The table below gives the effective hole mass and minimum direct gap of 10 crystals that contain zirconium, calculated with AM05 in SIESTA.

| crystal | structure | hole mass (mₑ) | minimum direct gap (eV) |
|---|---|---|---|
| ZrCdO3 | R3c | 2.2 | 2.58 |
| ZrSiGe2O8 | P3m1 | 2.1 | 2.82 |
| ZrSi2GeO8 | Cmm2 | 1.7 | 2.08 |
| ZrSiO4 | Cmmm | 1.7 | 1.26 |
| KLaZr2O6 | Amm2 | 1.4 | 3.33 |
| BaSr2Zr3O9 | P4/mmm | 1.3 | 3.44 |
| BaSr2Zr3O9 | P-3m1 | 1.2 | 3.38 |
| Ba2ZrTiO6 | Fm-3m | 1.1 | 2.30 |
| ZrHfO4 | R-3m | 0.7 | 3.59 |
| ZrTiPb2O6 | P4/mmm | 0.4 | 1.67 |

The largest minimum direct gap in the table belongs to ZrHfO4, at 3.59 eV, and the smallest to ZrSiO4, at 1.26 eV. For this set of crystals, effective hole mass and minimum direct gap appear to be unrelated. Among the crystals that contain silicon, of which there are 3, the minimum direct gap averages 2.05 eV. The rest of the table averages 2.90 eV.

Calculations of this kind do not show whether all of these crystals can be made. Some of them exist only on paper.